## Bulk modulus and band gap of crystals of space group P31m that contain antimony

Listed below are the bulk modulus and band gap of 9 crystals of space group P31m that contain antimony. The values were calculated with VASP 6.6.1 at the PBEsol level.

| crystal | bulk modulus (GPa) | band gap (eV) |
|---|---|---|
| Al6SbAs3P2 | 73.3 | 1.56 |
| Al6SbAs5 | 68.6 | 1.30 |
| Al3Ga3Sb2As3P | 66.6 | 0.89 |
| Al6Sb3AsP2 | 64.0 | 0.25 |
| Al6Sb3As2P | 62.4 | 0.27 |
| Al6Sb5As | 56.4 | 0.88 |
| In6Sb2As3P | 52.0 | 0.00 |
| AlGa3In2Sb6 | 48.3 | 0.00 |
| AlGa2In3Sb6 | 46.2 | 0.00 |

A broad positive correlation between bulk modulus and band gap is observed, with a higher bulk modulus mostly going together with a larger band gap. An exception is provided by Al6Sb3AsP2 and Al6Sb5As: Al6Sb3AsP2 has the higher bulk modulus (64.0 GPa against 56.4 GPa), yet its band gap is smaller (0.25 eV against 0.88 eV). Calculated with PBEsol, band gaps typically fall below the measured values.